Computed defect formation energy and outward shift of the neighbours for a set of point defects in crystals that contain bismuth

Below we give the defect formation energy and outward shift of the neighbours for 12 point defects in crystals that contain bismuth, as calculated with PBE in Quantum ESPRESSO.

```
crystal     crystal structure                                                               defect  defect formation energy (eV)  mean outward shift of neighbours (Å)
YGa2BiO6                   R3                           Ga vacancy (site 1 of 2), cell of 29 atoms                          5.67                                 0.242
La4BiSb                  I4mm                                         Sb vacancy, cell of 29 atoms                          4.15                                 0.027
Bi2SeO2                I4/mmm                                          O vacancy, cell of 24 atoms                          3.16                                -0.037
LuBi2ClO4              P4/mmm                                         Cl vacancy, cell of 31 atoms                          3.06                                 0.004
BiFeO3                    R3c                                         Fe vacancy, cell of 29 atoms                          3.04                                 0.239
Li5Bi                     R32                                         Bi vacancy, cell of 23 atoms                          2.48                                -0.015
RbBiF6                    R-3  F vacancy, +2% biaxial strain in the (0001) plane, cell of 23 atoms                          2.08                                 0.315
GeBi2Te4                    –                           Te-on-Bi antisite, sheet, cell of 28 atoms                          1.32                                 0.110
GaIn2BiO6                  R3                    Bi-on-In antisite (site 1 of 2), cell of 30 atoms                          1.24                                 0.143
NaBi                   P4/mmm                                         Bi vacancy, cell of 31 atoms                          0.75                                -0.016
In5Bi                    R-3m                          In vacancy (10-fold site), cell of 23 atoms                          0.53                                -0.045
BiSbAs2O10                P-1                                  Sb-on-As antisite, cell of 28 atoms                          0.42                                 0.164
```

The table spans outward shift of the neighbours values between -0.045 Å, for the In vacancy in In5Bi, and 0.315 Å, for the F vacancy in RbBiF6. In this set, the defect formation energy does not follow the outward shift of the neighbours in any evident way. The defect formation energy separates the Ga vacancy in YGa2BiO6 (5.67 eV) from the Fe vacancy in BiFeO3 (3.04 eV), even though their outward shift of the neighbours nearly matches (0.242 Å and 0.239 Å).

The defects here are neutral. Their energies assume that atoms are exchanged with the pure elements.